### Fermi velocity and mean nearest-neighbour distance in crystals that contain silver

The Fermi velocity and mean nearest-neighbour distance shown here were calculated for 10 crystals that contain silver with GPAW at the PBE level.

| crystal | structure | mean Fermi velocity (×10⁵ m/s) | mean nearest-neighbour distance (Å) |
|---|---|---|---|
| NbAg3 | Cu3Au type | 1.75 | 2.9550 |
| Ag3W | I4/mmm | 2.19 | 2.8430 |
| NiAgAsBr | R3m | 3.24 | 2.5302 |
| NbAg | Pmma | 4.39 | 2.7759 |
| NiAg3 | Cu3Au type | 4.69 | 2.8298 |
| AgIr2W | P4/mmm | 5.12 | 2.7290 |
| Ag2Bi | P6/mmm | 8.49 | 2.9780 |
| AgTe2Se | I4/mmm | 8.94 | 2.9114 |
| AlAg | Pmmn | 9.32 | 2.7221 |
| AgAuSn2 | P-3m1 | 10.21 | 2.8590 |

The Fermi velocity ranges from 1.75 ×10⁵ m/s for NbAg3 to 10.21 ×10⁵ m/s for AgAuSn2. Knowing the mean nearest-neighbour distance of a crystal in this table says little about its Fermi velocity. The mean nearest-neighbour distance hardly separates Ag3W (2.8430 Å) from AgAuSn2 (2.8590 Å), while the Fermi velocity does, with 2.19 ×10⁵ m/s against 10.21 ×10⁵ m/s.